**Table of minimum optical phonon frequency, mean nearest-neighbour distance, maximum zone-centre phonon frequency without LO shift and formation energy: crystals of space group I-4**

Calculations with SevenNet-0 in SevenNet give the minimum optical phonon frequency, mean nearest-neighbour distance, maximum zone-centre phonon frequency without LO shift and formation energy of the 11 crystals of space group I-4 collected in the table.

| crystal | min. optical phonon at Γ (cm⁻¹) | mean nearest-neighbour distance (Å) | max. phonon at Γ, no LO shift (cm⁻¹) | formation energy (eV/atom) |
|---|---|---|---|---|
| Mg4SiGeO8 | 115.11 | 1.79 | 875.35 | -2.569 |
| HfNbSi2O8 | 132.30 | 1.75 | 796.69 | -2.821 |
| Zr2NbSiO8 | 56.80 | 1.87 | 771.36 | -2.939 |
| Mg2SiSnN4 | 218.18 | 1.90 | 771.06 | -0.772 |
| CaTiSnPbO6 | -101.77 | 2.11 | 754.22 | -2.278 |
| ZrHfGe2O8 | 128.42 | 1.85 | 724.98 | -2.590 |
| ZrHfGeSnO8 | 49.65 | 1.95 | 702.52 | -2.550 |
| K2BaGeO4 | 55.56 | 2.13 | 680.64 | -2.003 |
| Si9C | 159.40 | 2.15 | 581.97 | 0.118 |
| Si9Sn | 114.53 | 2.38 | 414.66 | 0.033 |
| Al4GaP5 | 121.23 | 2.38 | 392.73 | -0.609 |

There is a tendency for mean nearest-neighbour distance and formation energy to go together: a larger mean nearest-neighbour distance generally comes with a higher formation energy. The tendency has exceptions. One is Zr2NbSiO8, which has a larger mean nearest-neighbour distance than Mg4SiGeO8 (1.87 Å against 1.79 Å) but a formation energy of -2.939 eV/atom, lower than the -2.569 eV/atom of Mg4SiGeO8.

Where the table gives a negative phonon frequency, the frequency is in fact imaginary. This means the structure cannot be stable as it stands.